The table lists the minimum direct gap and effective electron mass of 9 crystals of space group Pm, calculated with GLLB-SC in GPAW 26.7.0. The crystal structures come from an earlier relaxation with rev-vdW-DF2. The mean atomic mass column reflects the formula of each crystal, not a computed value.

| crystal | mean atomic mass (u) | minimum direct gap (eV) | electron mass (mₑ) |
|---|---|---|---|
| Sn2BiSb3Te8 | 130.9 | 0.419 | 0.124 |
| Ge3SnSe4 | 81.6 | 1.395 | 0.244 |
| Ge8Se7S | 72.9 | 1.345 | 0.257 |
| Ge7SnSe6S2 | 72.8 | 1.475 | 0.258 |
| Ge8TeSe4S3 | 70.0 | 1.286 | 0.262 |
| Ge2Pb2TeSe3 | 115.5 | 1.002 | 0.314 |
| GePbSeS | 97.7 | 1.305 | 0.378 |
| W4Te7S | 138.4 | 1.027 | 0.542 |
| W2Mo2Te5S3 | 107.8 | 0.386 | 0.545 |

Ge7SnSe6S2 tops the table in minimum direct gap with 1.475 eV. W2Mo2Te5S3 sits at the bottom with 0.386 eV. In general, where the mean atomic mass is higher, the minimum direct gap is smaller. The trend fails for Ge3SnSe4 against Ge8TeSe4S3: Ge3SnSe4 leads in mean atomic mass (81.6 u against 70.0 u), but its minimum direct gap is larger (1.395 eV against 1.286 eV). Crystals that contain selenium, 6 in all, average 1.301 eV in minimum direct gap, against 0.611 eV for the remainder.